# The elastic constant C44, lattice parameter a, density and elastic constant C11 of crystals with the fcc structure compared

In the table that follows, each of 17 crystals with the fcc structure is listed with its elastic constant C44, lattice parameter a, density and elastic constant C11, as calculated in UPET 0.3.1 with PET-OMAD-S.

| crystal | C44 (GPa) | a (Å) | density (g/cm³) | C11 (GPa) |
|---|---|---|---|---|
| Ba | 9.76 | 6.166 | 3.89 | 9 |
| Au | 22.59 | 4.077 | 19.31 | 177 |
| Pt | 53.58 | 3.915 | 21.60 | 297 |
| Mn | 145.66 | 3.461 | 8.80 | 319 |
| Fe | 243.47 | 3.404 | 9.41 | 493 |
| Ru | 237.48 | 3.768 | 12.55 | 545 |
| Ca | 14.99 | 5.451 | 1.64 | 22 |
| Ti | 50.32 | 4.055 | 4.77 | 87 |
| Pb | 12.57 | 4.935 | 11.45 | 44 |
| Sc | 29.94 | 4.551 | 3.17 | 72 |
| Hf | 56.91 | 4.423 | 13.70 | 125 |
| Al | 42.71 | 4.015 | 2.77 | 122 |
| Zr | 31.80 | 4.462 | 6.82 | 77 |
| Pd | 65.62 | 3.874 | 12.16 | 220 |
| Y | 30.37 | 4.975 | 4.80 | 57 |
| La | 1.39 | 5.130 | 6.83 | 30 |
| Li | 11.04 | 4.325 | 0.57 | 17 |

The elastic constant C11 and the density tend to rise together: where the elastic constant C11 is higher, the density is usually higher too. One exception is Al compared with La. Its elastic constant C11 of 122 GPa exceeds the 30 GPa of La, while its density of 2.77 g/cm³ is lower than the 6.83 g/cm³ of La. A second exception appears when Mn is compared with Hf. Mn has the higher elastic constant C11 (319 GPa against 125 GPa), yet its density of 8.80 g/cm³ is lower than the 13.70 g/cm³ found for Hf.